### Computed values for films that contain nickel: maximum atomic spin moment and work function

The following data cover 7 films that contain nickel. Their maximum atomic spin moment and work function were calculated with PW91, using SIESTA. All crystal structures were relaxed beforehand with PBE.

| crystal | crystal structure | film | max. spin moment of an atom (μB) | work function (eV) |
|---|---|---|---|---|
| Mn2NiAg(110) | P4/mmm | 8.1 Å | 4.16 | 4.034 |
| Ni3Pt(111) | Cu3Au type | 6.3 Å | 0.83 | 4.943 |
| FeCoNi(11-20) | P3m1 | 6.3 Å | 3.07 | 3.986 |
| La2NiS4(100) | I4/mmm | 11.7 Å | 0.81 | 4.948 |
| Fe2Ni9Pt(0001) | P-3m1 | 18.6 Å | 3.09 | 4.937 |
| NiPd(11-20) | R-3m | 8.1 Å | 0.96 | 4.432 |
| MnCoNi2(110) | Pmmm | 8.3 Å | 3.90 | 4.422 |

At 4.948 eV, the work function of La2NiS4(100) is the largest in the table. The work function of FeCoNi(11-20), at 3.986 eV, is the smallest. The maximum atomic spin moments and work functions broadly run in opposite directions: crystals with a larger maximum atomic spin moment mostly show a smaller work function. Compare MnCoNi2(110) with FeCoNi(11-20): the maximum atomic spin moment is 3.90 μB for MnCoNi2(110) and 3.07 μB for FeCoNi(11-20), so larger for MnCoNi2(110), whereas the work function of MnCoNi2(110), 4.422 eV, is larger than that of FeCoNi(11-20), 3.986 eV. Although their maximum atomic spin moments are almost equal, at 3.07 μB and 3.09 μB, FeCoNi(11-20) and Fe2Ni9Pt(0001) differ clearly in work function: 3.986 eV against 4.937 eV.